For 7 crystals of two elements I computed the exciton binding energy and refractive index at 589 nm with excitons with HSE06+BSE. The calculations were carried out in VASP 6.6.1, and the table summarizes the results. All calculations start from structures that I relaxed previously with r2SCAN+D3(BJ). I obtained the mean atomic mass from the chemical formula alone, not from the calculations.

```
crystal	structure	mean atomic mass (u)	binding energy of the lowest direct exciton (eV)	refractive index at 589 nm, with excitons
SiS2	Ibam	30.74	1.0	2.2
BeS	P-3m1	20.54	0.7	2.3
PtO2	CdI2 type	75.69	0.6	3.1
BeSe	P-3m1	43.99	0.6	2.5
BeS	wurtzite	20.54	0.5	2.4
BeS	zinc blende	20.54	0.4	2.5
PdO2	CdI2 type	46.14	0.3	3.7
```

The refractive index at 589 nm with excitons ranges from 2.2 for SiS2 to 3.7 for PdO2. On the whole, the refractive index at 589 nm with excitons falls as the exciton binding energy rises: where the exciton binding energy is larger, the refractive index at 589 nm with excitons is mostly lower. The trend breaks down for PtO2 relative to BeS (wurtzite). Its exciton binding energy is larger, at 0.6 eV against 0.5 eV, but its refractive index at 589 nm with excitons is higher, at 3.1 against 2.4. Splitting the table, the 4 crystals that contain sulfur average 2.4 in refractive index at 589 nm with excitons, while the others average 3.1.